### Films that contain barium, calculated minimum direct gap, electron affinity and ionisation energy

GPAW calculations with HSE06@PBE gave the minimum direct gap, electron affinity and ionisation energy of the 18 films that contain barium set out in the table. The crystal structures had been relaxed beforehand with PBEsol.

```
crystal,crystal structure,film,minimum direct gap (eV),electron affinity (eV),ionisation energy (eV)
BaTaSbO6(11-20),P312,8.1 Å,4.178,4.4,8.540
BaSeS3(100),P2_1/m,21.7 Å,1.993,3.4,5.267
BaSn2PbS4(010),–,"12 Å, Pb at the surface",2.458,2.9,5.301
BaCa2As2(100),Cmc2_1,6.9 Å,0.922,2.8,3.744
BaCdPF(100),P4/nmm,6.4 Å,1.529,2.7,4.150
Ba3Ca2S5(110),–,"11 Å, Ca at the surface",2.553,2.7,5.212
BaTa2O6(100),Pbam,12.2 Å,5.274,2.5,7.050
BaSrTe2(110),–,"10 Å, Sr at the surface",2.589,2.4,4.810
BaNaBi(10-10),P-62m,22.3 Å,0.805,2.2,2.986
BaSrSn2S4(010),–,"12 Å, Sr at the surface",2.432,2.0,4.416
BaSrPI(11-20),R3m,4.6 Å,1.980,1.7,3.683
BaSrCl4(101),P4/mmm,12.3 Å,6.531,1.6,8.116
Ba2CdAs2(100),Cmc2_1,4.6 Å,1.552,1.4,2.969
BaSrS2(110),–,"8 Å, Ba at the surface",3.011,1.2,4.215
BaSiN2(001),Cmce,7.6 Å,2.997,1.1,3.924
Ba2SnO4(001),–,"13 Å, Ba at the surface",4.023,1.1,5.005
BaO(001),rock salt,8.4 Å,3.339,1.0,4.241
Ba2CaB2O6(100),C2/m,12.6 Å,4.489,0.8,5.318
```

Where the ionisation energy is higher, the minimum direct gap is mostly larger as well, though not in every case. Compare BaSeS3(100) and BaSrS2(110). Although BaSeS3(100) has the higher ionisation energy (5.267 eV, with 4.215 eV for BaSrS2(110)), its minimum direct gap is smaller, at 1.993 eV against 3.011 eV. Of the crystals listed, 5 contain oxygen. Their mean ionisation energy is 6.031 eV, whilst the others come to 4.523 eV. BaSeS3(100) and Ba2CaB2O6(100) have almost the same ionisation energy (5.267 eV and 5.318 eV), yet their values of minimum direct gap differ clearly: 1.993 eV against 4.489 eV. Of the crystals listed, BaTaSbO6(11-20) has the highest ionisation energy, at 8.540 eV, whilst Ba2CdAs2(100) has the lowest, at 2.969 eV.